Below are band gap and ionisation energy of 14 films with (11-20) faces, calculated with PBEsol using Quantum ESPRESSO.

```
crystal              crystal structure                     film  band gap (eV)  ionisation energy (eV)
RbKPtC2(11-20)                       –  10 Å, Rb at the surface          0.721                     2.1
NaLaO2(11-20)                     R-3m                    5.5 Å          1.818                     3.4
Sc2Al3Ga5N10(11-20)                  –   8 Å, Sc at the surface          2.104                     4.5
Si2GeSn(11-20)                     R3m          8.1 Å, H-capped          1.031                     4.6
HgTe(11-20)                   wurtzite                   11.5 Å          0.587                     5.0
AlGa2In2As5(11-20)                 R3m                    6.2 Å          0.275                     5.1
HgSnN2(11-20)                      R3m                    3.6 Å          0.818                     5.4
CdHgS2(11-20)                      R3m                    6.2 Å          1.251                     5.7
InTlS2(11-20)                 P6_3/mmc                    3.8 Å          2.002                     5.7
Zn2CdSe3(11-20)                   P3m1                    4.1 Å          2.180                     5.8
MgCdTeS(11-20)                    P3m1                    6.5 Å          2.020                     5.8
Al2GaN3(11-20)                    P3m1                    6.2 Å          2.170                     5.8
ZnCdSe2(11-20)                    P3m1                    4.1 Å          2.389                     6.0
MgSe(11-20)                   wurtzite                    6.3 Å          2.829                     6.1
```

Where the ionisation energy is higher, the band gap is mostly larger as well. An exception: AlGa2In2As5(11-20) has a higher ionisation energy than NaLaO2(11-20) (5.1 eV, 3.4 eV), and still its band gap is smaller (0.275 eV, 1.818 eV). The largest band gap belongs to MgSe(11-20) (2.829 eV) and the smallest to AlGa2In2As5(11-20) (0.275 eV).